# Calculated mean nearest-neighbour distance and band gap of crystals of space group Pnma

Listed below are 12 crystals of space group Pnma with their mean nearest-neighbour distance and band gap, as computed with HISS in the unnamed plane-wave code.

```json
[
  {"crystal": "PdSi", "mean nearest-neighbour distance (Å)": 2.44, "band gap (eV)": 0.0},
  {"crystal": "RuGe", "mean nearest-neighbour distance (Å)": 2.49, "band gap (eV)": 0.0},
  {"crystal": "PtSi", "mean nearest-neighbour distance (Å)": 2.40, "band gap (eV)": 0.0},
  {"crystal": "RuSi", "mean nearest-neighbour distance (Å)": 2.43, "band gap (eV)": 0.0},
  {"crystal": "CaPb2", "mean nearest-neighbour distance (Å)": 3.20, "band gap (eV)": 0.0},
  {"crystal": "BaCaPb4", "mean nearest-neighbour distance (Å)": 3.21, "band gap (eV)": 0.0},
  {"crystal": "NiGe", "mean nearest-neighbour distance (Å)": 2.32, "band gap (eV)": 0.0},
  {"crystal": "BaPb2", "mean nearest-neighbour distance (Å)": 3.26, "band gap (eV)": 0.2},
  {"crystal": "CsPbBr3", "mean nearest-neighbour distance (Å)": 3.10, "band gap (eV)": 4.0},
  {"crystal": "CsBaBr3", "mean nearest-neighbour distance (Å)": 3.30, "band gap (eV)": 6.1},
  {"crystal": "GdScO3", "mean nearest-neighbour distance (Å)": 2.12, "band gap (eV)": 7.1},
  {"crystal": "YScO3", "mean nearest-neighbour distance (Å)": 2.11, "band gap (eV)": 7.3}
]
```

Among the crystals listed, the mean nearest-neighbour distance gives no clear indication of the band gap.